**Bulk modulus and lattice parameter a of crystals of the Cu3Au type**

For 14 crystals of the Cu3Au type, the table gives the bulk modulus and lattice parameter a as calculated with PBE in VASP.

| crystal | bulk modulus (GPa) | a (Å) |
|---|---|---|
| Ni3Rh | 200.86 | 3.62 |
| NiRh3 | 233.43 | 3.77 |
| LiAl3 | 64.24 | 4.02 |
| LuTl3 | 44.77 | 4.76 |
| FeCo3 | 201.08 | 3.54 |
| HfAg3 | 102.78 | 4.24 |
| GaFe3 | 170.99 | 3.66 |
| Au3Pt | 162.54 | 4.11 |
| NbCd3 | 95.02 | 4.31 |
| SrGa3 | 37.52 | 4.53 |
| CdPt3 | 190.03 | 4.04 |
| Rh3Ge | 217.60 | 3.85 |
| CoAg3 | 97.53 | 4.04 |
| SrPb3 | 34.79 | 5.06 |

NiRh3 tops the table in bulk modulus with 233.43 GPa, while SrPb3 is at the bottom with 34.79 GPa. Where the lattice parameter a is larger, the bulk modulus is usually lower. Not all crystals follow this. HfAg3 has a larger lattice parameter a than LiAl3 (4.24 Å against 4.02 Å) but a higher bulk modulus (102.78 GPa against 64.24 GPa). With 4.02 Å and 4.04 Å, LiAl3 and CdPt3 are close in lattice parameter a, while their bulk modulus is clearly apart (64.24 GPa and 190.03 GPa). The 3 crystals that contain rhodium have a mean bulk modulus of 217.30 GPa, the others one of 109.21 GPa.